For 13 films that contain silicon, the density of states near the Fermi level and work function were calculated with PBE using VASP. The results are collected in the following table. The geometries were taken from an earlier relaxation carried out with PBEsol.

| crystal | crystal structure | film | DOS within 0.2 eV of the Fermi level (states/eV per atom) | work function (eV) |
|---|---|---|---|---|
| ZrPtSi2(010) | Pmc2_1 | 20.8 Å | 0.613 | 3.007 |
| ZrTiSi2(100) | Pmn2_1 | 7.4 Å | 0.598 | 3.721 |
| TiSi(100) | Cmmm | 7.3 Å | 0.731 | 3.877 |
| WSi2(110) | I4/mmm | 6.8 Å | 0.702 | 4.337 |
| NbSi2(0001) | P6_422 | 4.4 Å | 0.556 | 4.339 |
| NbSiAs(100) | P4/nmm | 6.9 Å | 0.598 | 4.465 |
| NiSi2(111) | fluorite | 6.2 Å | 0.438 | 4.499 |
| Si3Ge2C(100) | I-4m2 | 7.2 Å | 0.246 | 4.652 |
| CoNiSi2(001) | P2_1 | 4.4 Å | 0.545 | 4.715 |
| NiSi(100) | Pmmn | 7.4 Å | 0.443 | 4.858 |
| NiIrSi2(110) | Pmm2 | 8.9 Å | 0.321 | 4.929 |
| CoNiSi4(11-20) | – | 9 Å, Co at the surface | 0.391 | 4.967 |
| PtSi(100) | Pnma | 11.2 Å | 0.279 | 4.976 |

No crystal in the table exceeds the work function of PtSi(100), which is 4.976 eV, and none falls below that of ZrPtSi2(010), which is 3.007 eV. A larger work function mostly goes together with a lower density of states near the Fermi level in this table.

The tendency does not hold for CoNiSi4(11-20) and Si3Ge2C(100): with 4.967 eV the work function of CoNiSi4(11-20) is larger than the 4.652 eV of Si3Ge2C(100), while the density of states near the Fermi level of CoNiSi4(11-20), 0.391 states/eV per atom, is higher than that of Si3Ge2C(100), 0.246 states/eV per atom. Averaged over the 5 crystals that contain nickel, the work function is 4.794 eV. For the others, the average is 4.172 eV. Si3Ge2C(100) and CoNiSi2(001) differ little in work function, with 4.652 eV and 4.715 eV respectively, but considerably in density of states near the Fermi level, with 0.246 states/eV per atom and 0.545 states/eV per atom.